I ran r2SCAN calculations in VASP 6.6.1 for 6 point defects in crystals that contain magnesium and collected their change in volume per atom and maximum gap near the Fermi level in the table below.

| crystal | crystal structure | defect | change in volume (%) | max. gap near the Fermi level (eV) |
|---|---|---|---|---|
| MgCdC2O6 | R-3 | Ga-doped, cell of 40 atoms | 1.42 | 3.901 |
| Mg3ZnSi4N8 | P1 | 12.5% O | 2.69 | 2.817 |
| Mg2C3 | Pnnm | Y-doped, cell of 40 atoms | 1.85 | 1.710 |
| Mg3Se2S | P-3m1 | 8.33% Al | −0.03 | 1.281 |
| MgCd4Te4Se | Cm | 12.5% Sb | −0.30 | 1.049 |
| BaMg2Bi2 | P-3m1 | 16.7% Sn | −0.38 | 0.912 |

- I see a tendency for the maximum gap near the Fermi level to follow the change in volume per atom: where the change in volume per atom is larger, the maximum gap near the Fermi level is mostly larger too.
- One exception is Mg3ZnSi4N8 with 12.5% O: its change in volume per atom is larger than that of Ga-doped MgCdC2O6 (2.69 % against 1.42 %), yet its maximum gap near the Fermi level is smaller (2.817 eV against 3.901 eV).
- The maximum gap near the Fermi level ranges from 0.912 eV for BaMg2Bi2 with 16.7% Sn to 3.901 eV for Ga-doped MgCdC2O6.